Each of the 11 films that contain titanium below appears with its minimum direct gap, mean nearest-neighbour distance and surface energy. The values come from calculations with PBE in Quantum ESPRESSO 7.5.

<table>
<tr><th>crystal</th><th>crystal structure</th><th>film</th><th>minimum direct gap (eV)</th><th>mean nearest-neighbour distance (Å)</th><th>surface energy (J/m²)</th></tr>
<tr><td>TiSiC2(11-20)</td><td>P6_3mc</td><td>8.0 Å</td><td>0.935</td><td>1.8879</td><td>1.77</td></tr>
<tr><td>MgTiN2(001)</td><td>Pnma</td><td>3.6 Å</td><td>2.210</td><td>1.9012</td><td>1.30</td></tr>
<tr><td>Ti2N2O(010)</td><td>Cc</td><td>7.7 Å</td><td>1.770</td><td>1.8802</td><td>1.07</td></tr>
<tr><td>TiO2(001)</td><td>I4_1/amd</td><td>9.7 Å</td><td>1.808</td><td>1.9456</td><td>1.05</td></tr>
<tr><td>TiSiO4(010)</td><td>Cmmm</td><td>15.9 Å</td><td>0.935</td><td>1.8305</td><td>0.97</td></tr>
<tr><td>Sr2TiSnO6(100)</td><td>I4/m</td><td>8.5 Å</td><td>2.441</td><td>2.0537</td><td>0.95</td></tr>
<tr><td>MgTiCu2O4(010)</td><td>C2/m</td><td>7.6 Å</td><td>0.546</td><td>1.8693</td><td>0.93</td></tr>
<tr><td>Sr2HfTiO6(100)</td><td>I4/m</td><td>5.7 Å</td><td>3.516</td><td>2.0267</td><td>0.88</td></tr>
<tr><td>SrTiO3(100)</td><td>I4/mcm</td><td>5.6 Å</td><td>3.096</td><td>1.9744</td><td>0.79</td></tr>
<tr><td>TiSnO4(010)</td><td>Cmmm</td><td>13.4 Å</td><td>1.794</td><td>1.9785</td><td>0.63</td></tr>
<tr><td>ZrTiO4(100)</td><td>I-4m2</td><td>7.8 Å</td><td>3.217</td><td>1.9176</td><td>0.57</td></tr>
</table>

At the top of the range in minimum direct gap stands Sr2HfTiO6(100) with 3.516 eV. At the bottom stands MgTiCu2O4(010) with 0.546 eV. The mean nearest-neighbour distance and the minimum direct gap mostly rise together in this table. TiSnO4(010) and ZrTiO4(100) run against this trend: TiSnO4(010) has the larger mean nearest-neighbour distance (1.9785 Å against 1.9176 Å), yet its minimum direct gap is smaller, 1.794 eV against 3.217 eV. A mean minimum direct gap of 3.018 eV characterizes the 3 crystals that contain strontium, while the remaining crystals average 1.652 eV.